**Table: volume per atom, elastic constant C11 and elastic constant C12 of crystals of space group P3m1**

This table holds volume per atom, elastic constant C11 and elastic constant C12 of 17 crystals of space group P3m1, each computed with SevenNet-0 using SevenNet 0.13.0.

<table>
<tr><th>crystal</th><th>volume per atom (Å³)</th><th>C11 (GPa)</th><th>C12 (GPa)</th></tr>
<tr><td>KAlTe2</td><td>39.68</td><td>27.0</td><td>14</td></tr>
<tr><td>Ag2AuSn</td><td>20.29</td><td>67.5</td><td>62</td></tr>
<tr><td>Si3SnC2</td><td>15.58</td><td>95.0</td><td>38</td></tr>
<tr><td>AlGaInP3</td><td>22.61</td><td>111.8</td><td>50</td></tr>
<tr><td>Si5Ge2PbC4</td><td>15.16</td><td>122.0</td><td>51</td></tr>
<tr><td>ZrSi5Ge3C3</td><td>16.35</td><td>140.6</td><td>78</td></tr>
<tr><td>MgCoO2</td><td>12.29</td><td>162.1</td><td>102</td></tr>
<tr><td>BeNiO2</td><td>9.24</td><td>167.1</td><td>71</td></tr>
<tr><td>CoNiMoSi6</td><td>13.88</td><td>192.8</td><td>155</td></tr>
<tr><td>ZnIn6SiN8</td><td>14.69</td><td>194.8</td><td>97</td></tr>
<tr><td>Al2Ga4AsN5</td><td>13.09</td><td>224.2</td><td>101</td></tr>
<tr><td>FeCoNi</td><td>10.64</td><td>245.7</td><td>84</td></tr>
<tr><td>TaWMoP3</td><td>15.01</td><td>248.4</td><td>166</td></tr>
<tr><td>TaSiC2</td><td>12.20</td><td>319.4</td><td>150</td></tr>
<tr><td>Ti2Si3C5</td><td>11.44</td><td>322.6</td><td>148</td></tr>
<tr><td>ZrTiNbO6</td><td>10.48</td><td>326.1</td><td>147</td></tr>
<tr><td>B2PN</td><td>8.72</td><td>364.5</td><td>270</td></tr>
</table>

The volume per atom ranges from 8.72 Å³ for B2PN to 39.68 Å³ for KAlTe2. Crystals with a larger volume per atom mostly have a lower elastic constant C11. The comparison between TaWMoP3 and BeNiO2 breaks the pattern. The volume per atom is 15.01 Å³ for TaWMoP3 and 9.24 Å³ for BeNiO2, but the elastic constant C11 of TaWMoP3, 248.4 GPa, is higher than the 167.1 GPa found for BeNiO2. Mean volume per atom: 25.13 Å³ for the 3 crystals that contain aluminium, 13.28 Å³ for the rest. A similar volume per atom does not ensure a similar elastic constant C11: MgCoO2 and TaSiC2 have 12.29 Å³ and 12.20 Å³, yet 162.1 GPa and 319.4 GPa.